**A table of mean nearest-neighbour distance and minimum direct gap for crystals of two elements**

Below you will find 10 crystals of two elements. Their mean nearest-neighbour distance and minimum direct gap were calculated with r2SCAN, and the unnamed code was the program used.

<table>
<tr><th>crystal</th><th>structure</th><th>mean nearest-neighbour distance (Å)</th><th>minimum direct gap (eV)</th></tr>
<tr><td>Si3Ge11</td><td>R3m</td><td>2.421</td><td>0.69</td></tr>
<tr><td>Ge3P4</td><td>P31c</td><td>2.325</td><td>0.69</td></tr>
<tr><td>In2S3</td><td>R-3c</td><td>2.569</td><td>1.23</td></tr>
<tr><td>Nb2O5</td><td>Cmmm</td><td>1.932</td><td>2.68</td></tr>
<tr><td>Si5C7</td><td>C2</td><td>1.752</td><td>0.30</td></tr>
<tr><td>PbS</td><td>rock salt</td><td>2.987</td><td>0.69</td></tr>
<tr><td>HfO2</td><td>Pbcn</td><td>2.036</td><td>5.33</td></tr>
<tr><td>BaO</td><td>NiAs type</td><td>2.742</td><td>2.92</td></tr>
<tr><td>Ag2S</td><td>Pn-3m</td><td>2.335</td><td>1.91</td></tr>
<tr><td>MgSe</td><td>wurtzite</td><td>2.574</td><td>3.35</td></tr>
</table>

A quick scan shows that the mean nearest-neighbour distance ranges from 1.752 Å for Si5C7 up to 2.987 Å for PbS. Next, look at minimum direct gap against mean nearest-neighbour distance. Here the values do not follow any clear pattern.